The table collects calculated densities of states near the Fermi level for 11 crystals that contain tin. The method was RPBE, and the program Elk 10.4.9. The geometries were not relaxed with the method used here but beforehand with PBEsol. The mean atomic mass follows from the formula of each crystal and is not among the calculated results.

```
crystal	structure	mean atomic mass (u)	DOS within 0.2 eV of the Fermi level (states/eV per atom)
Cu2AuSn	F-43m	110.69	0.23
Cu2AuPdSn2	I4mm	111.32	0.29
Cu2PdSn	F-43m	88.06	0.31
Cu2AgAuSn2	I4mm	111.56	0.32
CuAuSn2	P-3m1	124.48	0.32
Ti2SnB	P6_3/mmc	56.31	0.35
AgSn	P4/mmm	113.29	0.36
NiCu2Sn	F-43m	76.12	0.37
CoAuSn8	C222	120.56	0.38
CoAgSn8	C222	111.65	0.39
Ti2SnP	P6_3/mmc	61.35	0.79
```

In this table, mean atomic mass and density of states near the Fermi level show no clear relation to each other. Of all the crystals listed, Ti2SnP has the highest density of states near the Fermi level (0.79 states/eV per atom) and Cu2AuSn the lowest (0.23 states/eV per atom). Dividing the table into the 6 crystals that contain copper and those that do not gives mean density of states near the Fermi level values of 0.31 states/eV per atom and 0.45 states/eV per atom respectively.